Calculated formation energy, volume per atom, density and maximum zone-centre phonon frequency without LO shift of crystals that contain indium

Using UPET at the PET-OMat-S level, we obtain the formation energy, volume per atom, density and maximum zone-centre phonon frequency without LO shift for 8 crystals that contain indium. The table below summarizes them.

| crystal | structure | formation energy (eV/atom) | volume per atom (Å³) | density (g/cm³) | max. phonon at Γ, no LO shift (cm⁻¹) |
|---|---|---|---|---|---|
| Sr2SmIn | Heusler | 0.019 | 37.41 | 4.89 | 105 |
| K2In2IBr2Cl | P4mm | −1.254 | 35.87 | 3.65 | 137 |
| InTlBrCl | P4mm | −0.936 | 31.64 | 5.70 | 126 |
| GaIn3As4 | Cm | −0.247 | 28.14 | 5.27 | 229 |
| LiInPtPb | F-43m | −0.324 | 19.96 | 10.90 | 228 |
| In4Ni3Sn | P4mm | −0.054 | 18.89 | 8.29 | 166 |
| InPd6Sn | Fm-3m | −0.487 | 16.46 | 10.99 | 197 |
| In3B5N8 | C2 | −0.384 | 11.25 | 4.71 | 1219 |

As a rule, though not without exception, the crystals with the larger volume per atom show the lower maximum zone-centre phonon frequency without LO shift. One exception concerns GaIn3As4 and In4Ni3Sn: GaIn3As4 has the larger volume per atom, 28.14 Å³ compared with 18.89 Å³, but its maximum zone-centre phonon frequency without LO shift, 229 cm⁻¹, is higher than the 166 cm⁻¹ of In4Ni3Sn. The maximum zone-centre phonon frequency without LO shift spans a range from 105 cm⁻¹ for Sr2SmIn to 1219 cm⁻¹ for In3B5N8.